**Computed density and formation energy of selected crystals of space group P6/mmm**

We computed the density and formation energy of 9 crystals of space group P6/mmm with LDA in VASP. The values are listed below. The mean atomic mass is given for reference. It depends only on the formula and was not computed.

| crystal | mean atomic mass (u) | density (g/cm³) | formation energy (eV/atom) |
|---|---|---|---|
| LiC12 | 12 | 2.322 | -0.0286 |
| CoSb | 90 | 9.343 | -0.0949 |
| IrSn | 155 | 13.339 | -0.1923 |
| Cs2Zn3SN2 | 65 | 3.991 | -0.2425 |
| InNi | 87 | 8.863 | -0.2477 |
| Cs2Zn3TeN2 | 77 | 4.619 | -0.2547 |
| Cs2Zn3SeN2 | 71 | 4.320 | -0.2603 |
| YPt5 | 177 | 16.860 | -0.6664 |
| CrWO6 | 41 | 5.045 | -1.9946 |

For these crystals, the density and the formation energy appear to vary independently of each other. The formation energy is highest for LiC12 (-0.0286 eV/atom) and lowest for CrWO6 (-1.9946 eV/atom).